### Films with (001) faces compared by surface energy and mean nearest-neighbour distance

This table holds surface energy and mean nearest-neighbour distance for 12 films with (001) faces. The values come from PET-OMat-S calculations run in UPET 0.3.1.

| crystal | crystal structure | film | surface energy (J/m²) | mean nearest-neighbour distance (Å) |
|---|---|---|---|---|
| TiNiSi(001) | Pnma | 10.5 Å | 2.39 | 2.389 |
| TaNb2(001) | Fmmm | 7.0 Å | 1.97 | 2.792 |
| MnFe2CoNi2(001) | P2/m | 18.3 Å | 1.89 | 2.452 |
| Ni2Pt(001) | P2/m | 18.8 Å | 1.53 | 2.537 |
| ZrSi2(001) | Cmcm | 7.3 Å | 1.53 | 2.544 |
| Ga3Fe(001) | P4_2/mnm | 13.1 Å | 1.51 | 2.407 |
| SnC(001) | rock salt | 9.5 Å | 0.68 | 2.344 |
| CaC2(001) | I4/mmm | 15.8 Å | 0.65 | 1.689 |
| LaS(001) | rock salt | 11.6 Å | 0.53 | 2.876 |
| KMnS2(001) | C2/c | 7.3 Å | 0.52 | 2.443 |
| BaNi2As2(001) | C2/m | 11.7 Å | 0.50 | 2.509 |
| Ag2Te(001) | P2_1/c | 11.6 Å | 0.29 | 2.808 |

The surface energies do not follow the mean nearest-neighbour distances in any recognisable pattern.